## Point defects in crystals that contain titanium compared by change in volume per atom, distance to the site's neighbours and density of states near the Fermi level

For 7 point defects in crystals that contain titanium, the change in volume per atom, distance to the site's neighbours and density of states near the Fermi level were computed with TPSS, using VASP. The results are given in the table.

```
crystal,crystal structure,defect,change in volume (%),mean distance to neighbours (Å),DOS within 0.4 eV of the Fermi level (states/eV per atom)
ThTiB4,Cmmm,12.5% C,-2.47,1.84,0.26
Hf7TiC4N4,Pmm2,"Mo-doped, cell of 32 atoms",-0.98,2.28,0.25
Ti4CN,I-4m2,"O-doped, cell of 30 atoms",-0.14,2.11,0.58
TiMn2,P6_3/mmc,12.5% Cr,0.84,2.39,1.23
TiB2,P6/mmm,12.5% Nb,1.30,2.40,0.17
Ti4AlSi3,I4/mmm,25% Ta,2.23,2.76,0.56
Zr2TiPdSi4,Pm,25% Ge,2.28,2.84,0.44
```

TiMn2 with 12.5% Cr has the highest density of states near the Fermi level in the table (1.23 states/eV per atom), and TiB2 with 12.5% Nb the lowest (0.17 states/eV per atom). The density of states near the Fermi level and the change in volume per atom do not appear to be related in any clear way for these crystals.